Calculated values of minimum direct gaps across crystals of three elements

For 9 crystals of three elements, we calculated the minimum direct gaps with MS2, using VASP, and the results are collected in the table below. All structures had previously been relaxed with PBEsol, a different method from the one used for the properties. The column for mean atomic mass is derived from each formula and does not depend on the calculations.

| crystal | structure | mean atomic mass (u) | minimum direct gap (eV) |
|---|---|---|---|
| SnC2O6 | C222 | 27 | 2.7 |
| HfSnO4 | P4/mmm | 60 | 1.2 |
| TiSi3C4 | P-4m2 | 23 | 1.6 |
| TaSbO5 | I4mm | 55 | 2.3 |
| AlInO3 | R3c | 38 | 2.7 |
| CaMoSe4 | I4_1/a | 75 | 0.2 |
| WMoO6 | P4/nmm | 47 | 0.3 |
| Cr2MoSi6 | C222 | 41 | 0.8 |
| BPO4 | P1 | 18 | 6.1 |

As a rule, though not without exceptions, a higher mean atomic mass goes along with a smaller minimum direct gap in this set. An exception is HfSnO4: its mean atomic mass is higher than that of WMoO6 (60 u against 47 u), yet its minimum direct gap is larger (1.2 eV against 0.3 eV).